**The volume per atom and elastic constant C33 of crystals of four elements as calculated**

Using UPET with PET-MAD-S 1.6, the volume per atom and elastic constant C33 were calculated for 7 crystals of four elements, and the table below presents them side by side.

| crystal | volume per atom (Å³) | C33 (GPa) |
|---|---|---|
| Hf2SeSCl4 (P4/mmm) | 31.30 | 198.42 |
| Y3Ag3SiPb2 (P-62m) | 23.02 | 127.58 |
| TaNbS2F4 (P4/mmm) | 19.42 | 343.53 |
| AgAu3PtIr (P4mm) | 16.61 | 172.33 |
| Ti3VAl2N2 (P3m1) | 12.72 | 307.09 |
| YSc2AlN4 (I4/mmm) | 11.60 | 440.16 |
| ZrWMo4N6 (P3m1) | 10.37 | 584.51 |

- The volume per atom ranges from 10.37 Å³ for ZrWMo4N6 up to 31.30 Å³ for Hf2SeSCl4, so these two crystals mark the smallest and the largest volume per atom in the table.
- On the whole, the volume per atom and the elastic constant C33 move in opposite directions: where the volume per atom is larger, the elastic constant C33 is mostly lower, with some exceptions.
- Hf2SeSCl4 and Y3Ag3SiPb2 run against this tendency. Hf2SeSCl4 has the larger volume per atom (31.30 Å³ against 23.02 Å³), while its elastic constant C33 of 198.42 GPa is higher than the 127.58 GPa of Y3Ag3SiPb2.
- Grouping the table in two, the 3 crystals that contain nitrogen reach a mean volume per atom of 11.56 Å³, and the other crystals one of 22.59 Å³.